We start from a table of 17 point defects in crystals that contain nitrogen. For each one it gives the distance to the site's neighbours, change in volume per atom and density of states near the Fermi level, as calculated with PBE in VASP.

```
crystal     crystal structure                                           defect  mean distance to neighbours (Å)  change in volume (%)  DOS within 0.4 eV of the Fermi level (states/eV per atom)
Zn3BN3                 P4/mmm                        C-doped, cell of 28 atoms                             2.11                 0.388                                                        0.1
TiMo3CN3                 P3m1                                          16.7% W                             2.13                 0.358                                                        0.5
TaNb3V2N6                P3m1                                          16.7% W                             2.18                -0.474                                                        0.2
TiNbN2                   Pmm2                       Ta-doped, cell of 32 atoms                             2.19                 0.038                                                        0.6
Ti3Mo5N8                 Pmm2                                          6.25% H                             2.22                 0.036                                                        0.4
ZrTi2N3                I4/mmm                       Nb-doped, cell of 30 atoms                             2.24                 0.638                                                        0.4
Hf2Ta2CN3               P-6m2                        W-doped, cell of 32 atoms                             2.27                -0.763                                                        0.3
Hf2TaNbN4                P3m1                       Zr-doped, cell of 32 atoms                             2.28                 0.752                                                        0.3
Hf3Ti2N5                 R-3m                                         16.7% Zr                             2.29                 0.388                                                        0.4
ZrN                 rock salt                                          6.25% C                             2.29                 0.462                                                        0.3
WMoN2                   P-6m2  5.56% O, +1% biaxial strain in the (0001) plane                             2.33                 1.069                                                        0.5
Zr4C3N                   R-3m                                          8.33% B                             2.37                 0.634                                                        0.2
Zr2HfN3                 P-3m1                       Sn-doped, cell of 24 atoms                             2.38                 2.652                                                        0.3
MoN                    P6_3mc                       Sb-doped, cell of 32 atoms                             2.38                 2.917                                                        0.5
TiN                 rock salt                       Cl-doped, cell of 32 atoms                             2.40                 4.211                                                        0.4
Zr2Hf3N5                 R-3m                       Sn-doped, cell of 30 atoms                             2.41                 1.953                                                        0.3
Ta2Nb4C3N3               P3m1                                         16.7% Si                             2.79                 4.166                                                        0.4
```

If we order the crystals by distance to the site's neighbours, the change in volume per atom mostly increases along the list as well. A case that runs against it is W-doped Hf2Ta2CN3, whose distance to the site's neighbours of 2.27 Å exceeds the 2.11 Å of C-doped Zn3BN3, while its change in volume per atom of -0.763 % is smaller than the value for C-doped Zn3BN3, 0.388 %. The distance to the site's neighbours is 2.40 Å for Cl-doped TiN and 2.41 Å for Sn-doped Zr2Hf3N5, nearly the same. The change in volume per atom, however, is 4.211 % for the first and 1.953 % for the second.